For 14 crystals of space group P2, the table gives the mean nearest-neighbour distance and density as calculated with PET-OMat-S+D3(BJ) in UPET.

| crystal | mean nearest-neighbour distance (Å) | density (g/cm³) |
|---|---|---|
| TaAlCl8 | 2.215 | 2.90 |
| TaGaCl8 | 2.240 | 3.15 |
| HfTiCl8 | 2.316 | 3.24 |
| TaAsCl8 | 2.314 | 3.27 |
| YTaCl8 | 2.389 | 3.29 |
| TaSbCl8 | 2.368 | 3.36 |
| TaInCl8 | 2.342 | 3.46 |
| SeS | 2.190 | 3.78 |
| YTaBr8 | 2.552 | 4.63 |
| HfTiI8 | 2.705 | 5.40 |
| SiGe3O8 | 1.832 | 5.77 |
| GaCuW2O8 | 1.918 | 7.89 |
| WMoSi4 | 2.538 | 8.27 |
| LuTa2InO8 | 1.974 | 8.72 |

The density and the mean nearest-neighbour distance show no clear relation in this table. The density grows at each step along TaAlCl8 2.90 g/cm³, TaGaCl8 3.15 g/cm³, TaInCl8 3.46 g/cm³, in which one element moves down its group.